Volume per atom, band gap and density across crystals of two elements

The table below collects the volume per atom, band gap and density for 7 crystals of two elements, computed with B3LYP in VASP. Unlike the other columns, the mean atomic mass follows from the formula alone.

```
crystal    structure  volume per atom (Å³)  mean atomic mass (u)  band gap (eV)  density (g/cm³)
SiO        CsCl type                 11.59                 22.04            1.7             3.16
PbTe       CsCl type                 34.08                167.40            0.0             8.16
BN              Fmm2                  9.48                 12.41            6.2             2.17
InP      zinc blende                 26.81                 72.90            1.5             4.51
CuI      zinc blende                 30.22                 95.22            2.8             5.23
PtSe         WC type                 19.85                137.03            0.0            11.46
Ta2N       CdI2 type                 13.62                125.30            0.0            15.28
```

Broadly, crystals with a higher mean atomic mass also have a larger volume per atom, though not every pair follows this. Not every pair fits. With 137.03 u, PtSe has a higher mean atomic mass than CuI (95.22 u), and still its volume per atom of 19.85 Å³ is smaller than that of CuI, 30.22 Å³. If we look down the volume per atom column, PbTe has the largest volume per atom, 34.08 Å³, while BN has the smallest volume per atom, 9.48 Å³.